### Computed band gap and effective electron mass of crystals of four elements

The values in the table were obtained from PBE calculations in SIESTA and cover the band gap and effective electron mass of 12 crystals of four elements. The geometries came from an earlier relaxation with PBEsol. The column for mean atomic mass was filled in from the formulas, not from the calculations.

| crystal | structure | band gap (eV) | mean atomic mass (u) | electron mass (mₑ) |
|---|---|---|---|---|
| Si3GeSnC | P1 | 0.3 | 47.93 | 0.228 |
| RbInH8N4 | P4/n | 2.6 | 18.88 | 0.422 |
| Ba2WPbO6 | I4/m | 2.0 | 76.17 | 0.648 |
| Mg2HfTiO6 | Fm-3m | 1.2 | 37.10 | 0.276 |
| ScAlGa2O6 | R3 | 3.7 | 30.74 | 0.369 |
| Zn6Te2SeS3 | P3m1 | 0.6 | 68.55 | 0.143 |
| LaNbSn2O6 | Fm-3m | 1.3 | 56.52 | 0.267 |
| BaSr2Sn3O9 | P4/mmm | 0.9 | 54.18 | 0.167 |
| NaLiB2Br8 | Amm2 | 4.6 | 57.57 | 1.411 |
| Li2TaNbO6 | C2 | 3.8 | 38.37 | 1.820 |
| AlGaIn2As4 | Pmm2 | 0.4 | 78.25 | 0.035 |
| NaLiAl2O4 | C2/m | 5.6 | 18.49 | 0.434 |

Crystals with a larger band gap mostly had a larger effective electron mass as well. The tendency did not hold for ScAlGa2O6 and Ba2WPbO6. Although the band gap of ScAlGa2O6 was larger (3.7 eV, compared with 2.0 eV), its effective electron mass came out smaller (0.369 mₑ, compared with 0.648 mₑ). A further deviation appeared when Zn6Te2SeS3 was compared with Si3GeSnC. The effective electron mass of Zn6Te2SeS3 came out smaller (0.143 mₑ against 0.228 mₑ), although Zn6Te2SeS3 had the larger band gap (0.6 eV against 0.3 eV). Splitting the table gave a mean band gap of 4.7 eV for the 3 crystals that contain lithium and of 1.4 eV for the rest.

The band gaps came from PBE, which usually gives values below those measured.